### Computed surface energy and mean nearest-neighbour distance of selected films that contain tungsten

For 15 films that contain tungsten, the surface energy and mean nearest-neighbour distance given here were calculated with PET-MAD-S 1.6, using UPET 0.3.1.

```
crystal        crystal structure    film  surface energy (J/m²)  mean nearest-neighbour distance (Å)
WSO(100)                    Cmmm  10.4 Å                  0.647                                 2.08
IrWO4(010)                  Cmmm  10.1 Å                  1.063                                 1.95
WMoN2(11-20)                P3m1   4.4 Å                  1.426                                 1.96
WSiGe(010)                  Cmcm   8.1 Å                  1.646                                 2.57
WN(11-20)                WC type  10.0 Å                  1.899                                 2.14
WMo2N3(11-20)              P-6m2   8.5 Å                  2.090                                 2.10
WMoSi4(100)                 C2/m   7.8 Å                  2.128                                 2.53
WSiC2(11-20)              P6_3mc   4.6 Å                  2.249                                 1.86
IrW(001)                    Pmma   4.9 Å                  2.713                                 2.65
NbW(010)                    Cmmm  11.4 Å                  2.796                                 2.74
Ta3WMo2(110)              P4/mmm   4.5 Å                  2.939                                 2.63
WMo(110)               CsCl type   9.0 Å                  3.236                                 2.66
TiW2(100)                   C2/m  11.8 Å                  3.316                                 2.66
W3Mo(010)                   Immm   4.5 Å                  3.334                                 2.60
TaW6(001)                   C2/m  21.0 Å                  3.917                                 2.71
```

- Of all entries, WSO(100) has the lowest surface energy at 0.647 J/m², and TaW6(001) the highest at 3.917 J/m².
- As a rule, though with some exceptions, the crystals with the higher surface energies also have the larger mean nearest-neighbour distances.
- For WSiC2(11-20) (surface energy 2.249 J/m², mean nearest-neighbour distance 1.86 Å) and WSiGe(010) (surface energy 1.646 J/m², mean nearest-neighbour distance 2.57 Å), the tendency fails: the higher surface energy belongs to WSiC2(11-20), yet its mean nearest-neighbour distance is smaller.
- WMo2N3(11-20) and WMoSi4(100) have nearly the same surface energy, 2.090 J/m² and 2.128 J/m², but clearly different mean nearest-neighbour distances, 2.10 Å and 2.53 Å.